### Calculated work function and density of states near the Fermi level for films with (001) faces that contain vanadium

The work function and density of states near the Fermi level in the following table were computed in SIESTA 5.4.2 with LDA, for 8 films with (001) faces that contain vanadium. The relaxation of the structures was done separately, with PBEsol, before these calculations.

| crystal | crystal structure | film | work function (eV) | DOS within 0.2 eV of the Fermi level (states/eV per atom) |
|---|---|---|---|---|
| Sr2VO4(001) | – | 13 Å, Sr at the surface | 1.64 | 0.36 |
| Ta2V(001) | Fmmm | 13.3 Å | 4.63 | 1.31 |
| ZrVP(001) | Pnma | 3.9 Å | 3.61 | 1.07 |
| SrVPbO4(001) | – | 13 Å, Pb at the surface | 2.89 | 0.39 |
| Ti2VC3(001) | Immm | 18.0 Å | 3.51 | 0.35 |
| VO2(001) | rutile | 7.0 Å | 4.83 | 0.55 |
| SrCaVO4(001) | – | 13 Å, Ca at the surface | 2.46 | 0.40 |
| BaSrVO4(001) | – | 13 Å, Ba at the surface | 0.85 | 0.32 |

The lowest density of states near the Fermi level belongs to BaSrVO4(001), at 0.32 states/eV per atom. The highest belongs to Ta2V(001), at 1.31 states/eV per atom. There is a general tendency for the density of states near the Fermi level and the work function to rise together, though not in every case. Compare SrCaVO4(001) and Ti2VC3(001): the density of states near the Fermi level is higher for SrCaVO4(001) (0.40 states/eV per atom, against 0.35 states/eV per atom), but the work function is smaller (2.46 eV, against 3.51 eV). If you separate the 5 crystals that contain oxygen from the others, the mean density of states near the Fermi level comes to 0.40 states/eV per atom for them and 0.91 states/eV per atom for the rest.